The table summarizes the static permittivity, mean nearest-neighbour distance and electronic permittivity computed for 6 crystals of space group Imm2, using the PBEsol method as implemented in VASP.

\begin{tabular}{lrrr}
\hline
crystal & static relative permittivity & mean nearest-neighbour distance (Å) & electronic relative permittivity \\
\hline
CsRb5O6 & 6 & 2.151 & 2.868 \\
Cs5RbO6 & 7 & 2.192 & 3.210 \\
Mg4CdSe4S & 8 & 2.543 & 5.020 \\
Al2Se2S & 9 & 2.287 & 5.795 \\
Mg2Zn2CdTe5 & 10 & 2.716 & 7.528 \\
Al3In2P5 & 12 & 2.399 & 9.285 \\
\hline
\end{tabular}

A broad positive correlation between mean nearest-neighbour distance and electronic permittivity is observed, with a larger mean nearest-neighbour distance mostly going together with a higher electronic permittivity. An exception is provided by Mg4CdSe4S and Al2Se2S: Mg4CdSe4S has the larger mean nearest-neighbour distance (2.543 Å against 2.287 Å), yet its electronic permittivity is lower (5.020 against 5.795). Among the crystals listed, Mg2Zn2CdTe5 exhibits the largest mean nearest-neighbour distance, at 2.716 Å, while CsRb5O6 exhibits the smallest, at 2.151 Å.